Computed volume per atom and maximum atomic spin moment for a set of crystals that contain phosphorus

For 11 crystals that contain phosphorus, the volume per atom and maximum atomic spin moment were calculated with PBE using VASP, and the results are given below. Unlike the other columns, the mean atomic mass is determined by the composition alone and does not come from the calculations.

| crystal | structure | mean atomic mass (u) | volume per atom (Å³) | max. spin moment of an atom (μB) |
|---|---|---|---|---|
| LiMnPO4 | R-3 | 22.4 | 12.2 | 4.5 |
| Ca2Fe7AsP3 | Pmn2_1 | 49.1 | 14.4 | 2.3 |
| Mn4P2C | P-62m | 42.0 | 10.9 | 2.1 |
| Ca2Mn6AsP4 | I4mm | 46.8 | 15.0 | 2.0 |
| CrFe2P | I-4 | 48.7 | 11.1 | 1.9 |
| HfMn4P2 | Pmn2_1 | 65.7 | 12.2 | 1.0 |
| MnFeP8 | Cc | 35.9 | 14.8 | 0.8 |
| Sr3VP3 | Cmce | 58.1 | 26.7 | 0.8 |
| NbNiP | Pnma | 60.9 | 13.1 | 0.0 |
| LaNiP | P6_3/mmc | 76.2 | 19.2 | 0.0 |
| ScCo3Rh3P4 | P-6m2 | 59.5 | 12.8 | 0.0 |

For most crystals in the table, a higher mean atomic mass is accompanied by a smaller maximum atomic spin moment. One deviation is found for Ca2Fe7AsP3 and MnFeP8. The mean atomic mass is 49.1 u for Ca2Fe7AsP3 and 35.9 u for MnFeP8, while the maximum atomic spin moment is 2.3 μB and 0.8 μB, so the maximum atomic spin moment of Ca2Fe7AsP3 is larger despite its higher mean atomic mass. A further exception is found for HfMn4P2 and ScCo3Rh3P4: the mean atomic mass of HfMn4P2 is higher (65.7 u against 59.5 u), yet its maximum atomic spin moment is larger (1.0 μB against 0.0 μB). Averaged over the 5 crystals that contain manganese, the maximum atomic spin moment is 2.1 μB. For the other crystals the average is 0.8 μB.

Calculations like these leave open whether all of the crystals can be made, and some of them exist only on paper.